This table reports calculated band gap and volume per atom for 8 crystals of 5 elements. All values come from PBE+D3(BJ) calculations performed in VASP 6.6.1.

| crystal | structure | band gap (eV) | volume per atom (Å³) |
|---|---|---|---|
| KYScTaO6 | P4mm | 2.11 | 13.05 |
| ScBiSb2Te3Se3 | Pm | 0.62 | 28.76 |
| W2Mo2Te5SeS2 | Pm | 0.62 | 22.06 |
| Bi2Sb2Te2Se3S | Cm | 0.50 | 28.73 |
| Bi2Sb2TeSe2S3 | Cm | 0.45 | 26.26 |
| TaW2SnSe3S5 | P3m1 | 0.00 | 19.78 |
| ZrHfSn2Se4S4 | C2/m | 0.00 | 23.61 |
| TaNbW2TeSe7 | Cm | 0.00 | 21.03 |

Taken across the table, band gap and volume per atom vary without any evident pattern between them. Averaged over the 5 crystals that contain sulfur, the band gap is 0.31 eV. The remaining crystals average 0.91 eV.